The table lists 6 crystals that contain mercury with their longitudinal speed of sound, formation energy, mean nearest-neighbour distance and Young's modulus. I calculated all values with MACE-MPA-0+D3(BJ) in MACE 0.3.16. Whether each crystal here can actually be made is beyond what these calculations show. Some exist only on paper.

| crystal | longitudinal speed of sound (km/s) | formation energy (eV/atom) | mean nearest-neighbour distance (Å) | Young's modulus (GPa) |
|---|---|---|---|---|
| Zn5HgS6 (Pm) | 4.734 | -0.746 | 2.34 | 70.38 |
| Ca2MgHg3O6 (C2/m) | 3.893 | -1.856 | 2.07 | 55.29 |
| Cu2HgSiTe4 (I-42m) | 3.469 | -0.049 | 2.59 | 50.32 |
| Cu2HgSiSe4 (I-4) | 3.795 | -0.253 | 2.38 | 50.24 |
| Hg4Te3Se (R3m) | 2.692 | -0.112 | 2.78 | 33.60 |
| Cd4Hg4Te6SeS (Pmm2) | 2.925 | -0.262 | 2.72 | 33.29 |

As a rule, the longitudinal speed of sound is lower where the mean nearest-neighbour distance is larger, with some exceptions. I note an exception in Zn5HgS6 and Ca2MgHg3O6. The mean nearest-neighbour distance is 2.34 Å for Zn5HgS6 and 2.07 Å for Ca2MgHg3O6, and the longitudinal speed of sound is 4.734 km/s and 3.893 km/s, so the longitudinal speed of sound of Zn5HgS6 is higher.

The longitudinal speed of sound is highest for Zn5HgS6 and lowest for Hg4Te3Se, at 4.734 km/s and 2.692 km/s respectively. The 3 crystals that contain tellurium have a mean longitudinal speed of sound of 3.029 km/s. The others average 4.141 km/s.